# Data brief on crystals that contain bromine: density of states near the Fermi level and Fermi velocity

For 6 crystals that contain bromine, I give the density of states near the Fermi level and Fermi velocity below. These are calculated values, obtained with PBEsol+D3(BJ) as implemented in GPAW 26.7.0. The crystal structures were relaxed beforehand with PBE. The mean atomic mass is not a calculated result. It follows directly from the formula.

```
crystal            DOS within 0.2 eV of the Fermi level (states/eV per atom)  mean atomic mass (u)  mean Fermi velocity (×10⁵ m/s)
Hg2BiBr (R-3m)                                                          0.46                   173                             5.9
MgCuPBr (P4/mmm)                                                        0.62                    50                             4.2
MgCuAsBr (P4/mmm)                                                       0.60                    61                             4.5
MgCuSbBr (P4/mmm)                                                       0.61                    72                             4.4
MgCuBiBr (P4/mmm)                                                       0.55                    94                             4.8
Hg2PBr (R-3m)                                                           0.32                   128                             6.3
```

Of all entries, Hg2PBr shows the highest Fermi velocity, 6.3 ×10⁵ m/s. At the other end is MgCuPBr, with 4.2 ×10⁵ m/s. Each crystal's place in the order by Fermi velocity mirrors its place in the order by density of states near the Fermi level.